We calculated the electron affinity, minimum direct gap and ionisation energy of 7 sheets that contain sulfur with HSE06@PBE, using GPAW. The table shows the results. Before these calculations, the structures were relaxed with a different method, r2SCAN+rVV10.

```
crystal           form  electron affinity (eV)  minimum direct gap (eV)  ionisation energy (eV)
Ge2Sb2S5  single layer                    4.71                    0.969                    5.68
GeSnSeS   single layer                    3.61                    1.820                    5.00
Sn2SeS    single layer                    3.06                    2.036                    4.84
WS2           5 layers                    3.70                    2.275                    5.31
GeSnS3        2 layers                    3.53                    2.382                    5.91
SnPS3         2 layers                    3.86                    2.535                    6.10
MgSnP2S6      2 layers                    3.56                    3.013                    5.99
```

The minimum direct gap and the ionisation energy tend to rise together: a larger minimum direct gap usually goes with a higher ionisation energy. The tendency does not hold for Sn2SeS and Ge2Sb2S5. Although the minimum direct gap of Sn2SeS is larger (2.036 eV against 0.969 eV), its ionisation energy is lower (4.84 eV against 5.68 eV). MgSnP2S6 has the largest minimum direct gap in the table, 3.013 eV, and Ge2Sb2S5 has the smallest, 0.969 eV.